Table of maximum zone-centre phonon frequency without LO shift and minimum optical phonon frequency for crystals of space group P3m1

The table below lists the maximum zone-centre phonon frequency without LO shift and minimum optical phonon frequency of 18 crystals of space group P3m1, which I calculated with PBE in VASP 6.6.1. Mean atomic mass is fixed by the formula, so it is not a result of these calculations.

| crystal | max. phonon at Γ, no LO shift (cm⁻¹) | min. optical phonon at Γ (cm⁻¹) | mean atomic mass (u) |
|---|---|---|---|
| GaBPN | 858.7 | 158.9 | 31.38 |
| LuInO3 | 509.1 | 96.1 | 67.56 |
| LiGaO2 | 706.6 | 128.6 | 27.17 |
| Si5Sn | 476.6 | 67.8 | 43.19 |
| SiGe5 | 378.7 | 53.7 | 65.21 |
| Li3LaBiP | 405.3 | 75.6 | 66.61 |
| NbCrN2 | 594.8 | 150.6 | 43.23 |
| GaIn2As2N | 481.7 | 35.7 | 77.20 |
| MgZn2SnO4 | 527.6 | 22.7 | 42.22 |
| MgCd2Se3 | 279.2 | 30.4 | 81.01 |
| ZnCd2HgS4 | 306.8 | 27.2 | 77.38 |
| Si4SnC5 | 905.4 | 101.4 | 29.11 |
| Ga3P2N | 550.2 | 71.5 | 47.52 |
| Sc2AlInN4 | 710.6 | 84.3 | 35.97 |
| ScGaIn2N4 | 646.1 | 64.2 | 50.04 |
| In3P2N | 472.4 | 43.8 | 70.07 |
| In2AsN | 484.0 | 32.0 | 79.64 |
| ZnSnN2 | 597.3 | 92.0 | 53.03 |

Crystals with a higher minimum optical phonon frequency tend to have a higher maximum zone-centre phonon frequency without LO shift as well, though not in every case. I find that SiGe5 and MgZn2SnO4 break the tendency. SiGe5 has the higher minimum optical phonon frequency (53.7 cm⁻¹ to 22.7 cm⁻¹), while its maximum zone-centre phonon frequency without LO shift, 378.7 cm⁻¹, is lower than that of MgZn2SnO4, 527.6 cm⁻¹. A further counterexample is LuInO3 compared with ScGaIn2N4. The minimum optical phonon frequency of LuInO3 is higher (96.1 cm⁻¹ vs. 64.2 cm⁻¹), while its maximum zone-centre phonon frequency without LO shift of 509.1 cm⁻¹ is lower than the 646.1 cm⁻¹ I computed for ScGaIn2N4. GaBPN has the highest minimum optical phonon frequency in the table, at 158.9 cm⁻¹, and MgZn2SnO4 the lowest minimum optical phonon frequency, at 22.7 cm⁻¹.